**Crystals that contain neodymium: mean nearest-neighbour distance and density**

We calculated the mean nearest-neighbour distance and density of 13 crystals that contain neodymium with PET-OMat-S, using UPET. The table collects the results. The mean atomic mass is read off the formula. It is not an output of the calculations. Calculations of this kind do not show whether all of these crystals can be made, and some of them exist only on paper.

| crystal | structure | mean nearest-neighbour distance (Å) | mean atomic mass (u) | density (g/cm³) |
|---|---|---|---|---|
| NdAl3NiPd | P6_3/mmc | 2.68 | 65 | 6.2 |
| NdTe | rock salt | 3.18 | 136 | 7.0 |
| NdSmMg2 | Heusler | 3.35 | 86 | 4.9 |
| SrNd4PbO8 | Amm2 | 2.38 | 71 | 6.9 |
| NdB6 | Pm-3m | 1.85 | 30 | 4.9 |
| LaNdB8C4 | I4/mmm | 1.78 | 30 | 5.3 |
| NdAl2Ni | Cmcm | 2.58 | 64 | 5.6 |
| NdPt5 | P6/mmm | 2.78 | 187 | 16.5 |
| NdMo6S8 | R-3 | 2.44 | 65 | 5.8 |
| NdO | P6_3/mmc | 2.40 | 80 | 7.0 |
| Nd2VZnO6 | P4/mmm | 2.07 | 50 | 6.9 |
| RbNdMgHg | F-43m | 3.51 | 114 | 5.6 |
| NdMg | P4/mmm | 3.37 | 84 | 4.8 |

The mean nearest-neighbour distance ranges from 1.78 Å for LaNdB8C4 up to 3.51 Å for RbNdMgHg. Crystals with a larger mean nearest-neighbour distance mostly have a higher mean atomic mass too.

NdAl2Ni and SrNd4PbO8 go against this. NdAl2Ni has the larger mean nearest-neighbour distance, 2.58 Å to 2.38 Å, while its mean atomic mass of 64 u is lower than the 71 u of SrNd4PbO8. Compare NdMg with NdPt5 as well. The mean nearest-neighbour distance is larger for NdMg (3.37 Å) than for NdPt5 (2.78 Å), and still the mean atomic mass of NdMg is lower: 84 u against 187 u.